## Crystals of space group R-3m that contain sulfur: longitudinal speed of sound, transverse speed of sound, shear modulus and lattice parameter c

Listed: longitudinal speed of sound, transverse speed of sound, shear modulus and lattice parameter c of 6 crystals of space group R-3m that contain sulfur, computed with WC in SIESTA.

```
crystal,longitudinal speed of sound (km/s),transverse speed of sound (km/s),shear modulus (GPa),c (Å)
RbYS2,4.78,2.80,29.17,22.7229
KYS2,5.25,3.10,30.41,21.8111
NaYS2,5.26,3.12,31.96,19.8729
Pb2SO,3.76,1.96,34.45,19.3482
LiYS2,5.45,3.23,34.96,18.2699
Sn2SeS3,3.88,2.29,24.59,17.9128
```

Ranking by longitudinal speed of sound reproduces the ranking by transverse speed of sound exactly. A steady fall in longitudinal speed of sound is seen as one element moves down its group: LiYS2 5.45 km/s, NaYS2 5.26 km/s, KYS2 5.25 km/s, RbYS2 4.78 km/s. LiYS2 has the highest longitudinal speed of sound in the table, at 5.45 km/s. Pb2SO has the lowest, at 3.76 km/s.